**Crystals that contain gallium and their calculated band gap and mean nearest-neighbour distance**

We computed the band gap and mean nearest-neighbour distance of 9 crystals that contain gallium with LDA in SIESTA. The values are listed below. The mean atomic mass in the table is not a result of the calculations. It follows directly from the chemical formula.

| crystal | structure | band gap (eV) | mean nearest-neighbour distance (Å) | mean atomic mass (u) |
|---|---|---|---|---|
| AlGaO3 | R-3 | 4.23 | 1.869 | 29 |
| AlGaO3 | R32 | 4.18 | 1.883 | 29 |
| Ga3AlN4 | Pmc2_1 | 2.68 | 1.905 | 37 |
| ScGa3N4 | P-6m2 | 1.21 | 1.982 | 39 |
| AlGa2Ag3O6 | C2/m | 1.08 | 1.960 | 49 |
| Ga3As2P | P3m1 | 0.88 | 2.392 | 65 |
| AlGa3InSb5 | R3m | 0.00 | 2.649 | 96 |
| Ga2In2TeSe3 | P3m1 | 0.00 | 2.585 | 92 |
| VGa | Cmcm | 0.00 | 2.487 | 60 |

Looking down the table, one sees that the mean nearest-neighbour distance mostly runs opposite to the band gap: crystals with a larger band gap usually have a smaller mean nearest-neighbour distance. The trend does not hold for ScGa3N4 and AlGa2Ag3O6. Although ScGa3N4 has the larger band gap of the two (1.21 eV against 1.08 eV), its mean nearest-neighbour distance is larger than that of AlGa2Ag3O6 (1.982 Å against 1.960 Å). The 3 crystals that contain oxygen have a mean band gap of 3.16 eV, compared with 0.80 eV for the remaining crystals.

It is common for LDA to give band gaps that are smaller than the measured ones.